### Films with (101) faces that contain iridium: work function and density of states near the Fermi level

This table contains 8 films with (101) faces that contain iridium and their work function and density of states near the Fermi level, each calculated with PBEsol in VASP.

\begin{tabular}{lrrrr}
\hline
crystal & crystal structure & film & work function (eV) & DOS within 0.2 eV of the Fermi level (states/eV per atom) \\
\hline
Zr2Ir(101) & I4/mcm & 4.3 Å & 3.679 & 1.237 \\
TaNbIr2(101) & – & 9 Å, Ta at the surface & 4.835 & 0.861 \\
NbVIr2(101) & – & 9 Å, V at the surface & 4.731 & 1.107 \\
CuIr2(101) & I4/mcm & 3.5 Å & 4.819 & 1.051 \\
NbIr(101) & – & 9 Å, Nb at the surface & 4.705 & 0.879 \\
BaIr2P2(101) & I4/mmm & 3.8 Å & 4.562 & 1.041 \\
NbMnIr2(101) & – & 9 Å, Mn at the surface & 4.641 & 0.899 \\
BaIr2B2(101) & I4/mmm & 3.7 Å & 4.409 & 0.503 \\
\hline
\end{tabular}

TaNbIr2(101) shows the largest work function, 4.835 eV, while Zr2Ir(101) shows the smallest work function, 3.679 eV. Within this set, the density of states near the Fermi level does not follow the work function in any clear way. The mean work function is 4.728 eV among the 4 crystals that contain niobium and 4.367 eV among the others.